Crystals of three elements: effective electron mass, minimum direct gap and volume per atom

For 11 crystals of three elements I calculated effective electron mass, minimum direct gap and volume per atom with AM05+U. The runs were done in VASP 6.6.1, and the results are in the table. The mean atomic mass is not a calculated result. It follows directly from the formula.

<table>
<tr><th>crystal</th><th>structure</th><th>electron mass (mₑ)</th><th>mean atomic mass (u)</th><th>minimum direct gap (eV)</th><th>volume per atom (Å³)</th></tr>
<tr><td>Mg2ZnO3</td><td>P-3m1</td><td>0.314</td><td>27.00</td><td>3.727</td><td>9.291</td></tr>
<tr><td>ZnSiO3</td><td>Amm2</td><td>0.429</td><td>28.29</td><td>3.535</td><td>12.734</td></tr>
<tr><td>MgZnO2</td><td>P4/mmm</td><td>0.258</td><td>30.42</td><td>3.263</td><td>9.250</td></tr>
<tr><td>SrTiO3</td><td>I4/mcm</td><td>0.655</td><td>36.70</td><td>2.285</td><td>12.032</td></tr>
<tr><td>Sr3CaO4</td><td>Pm-3m</td><td>0.525</td><td>45.87</td><td>3.242</td><td>16.324</td></tr>
<tr><td>ZnSnO3</td><td>Amm2</td><td>0.242</td><td>46.42</td><td>0.798</td><td>16.406</td></tr>
<tr><td>BaSr3O4</td><td>Pm-3m</td><td>0.508</td><td>58.02</td><td>2.424</td><td>18.136</td></tr>
<tr><td>Hf3TiO8</td><td>Cmmm</td><td>1.442</td><td>59.28</td><td>2.111</td><td>10.262</td></tr>
<tr><td>Sr3PbO4</td><td>Pm-3m</td><td>0.325</td><td>66.76</td><td>1.569</td><td>17.150</td></tr>
<tr><td>NbAg3S4</td><td>P-43m</td><td>1.413</td><td>68.09</td><td>1.975</td><td>26.469</td></tr>
<tr><td>Cd5Te3Se2</td><td>I-4m2</td><td>0.052</td><td>110.28</td><td>0.506</td><td>32.136</td></tr>
</table>

Minimum direct gap and effective electron mass show no clear relation in this table. Effective electron mass ranges from 0.052 mₑ for Cd5Te3Se2 to 1.442 mₑ for Hf3TiO8.